The table lists the band gaps of 8 crystals that contain oxygen, calculated with LDA in GPAW. All structures had been relaxed with rev-vdW-DF2 prior to the calculations. The mean atomic mass is not a calculated result. It follows from the formula.

| crystal | band gap (eV) | mean atomic mass (u) |
|---|---|---|
| Ge2BiSbO5 (P3m1) | 0.0 | 62 |
| ZrGeO3 (I4/m) | 1.8 | 42 |
| Sn2S3O12 (R-3) | 2.6 | 31 |
| ZnGe2SnO5 (P3m1) | 0.0 | 45 |
| Zn2Cd3Sn3O8 (P4mm) | 0.0 | 60 |
| GaAuO2 (P4mm) | 0.0 | 75 |
| PtGeO2 (P4mm) | 0.5 | 75 |
| Ca2SO (P-4m2) | 2.3 | 32 |

In most cases, the band gap is smaller where the mean atomic mass is higher. PtGeO2 has a higher mean atomic mass than ZnGe2SnO5 (75 u against 45 u). Its band gap is nevertheless larger: 0.5 eV against 0.0 eV.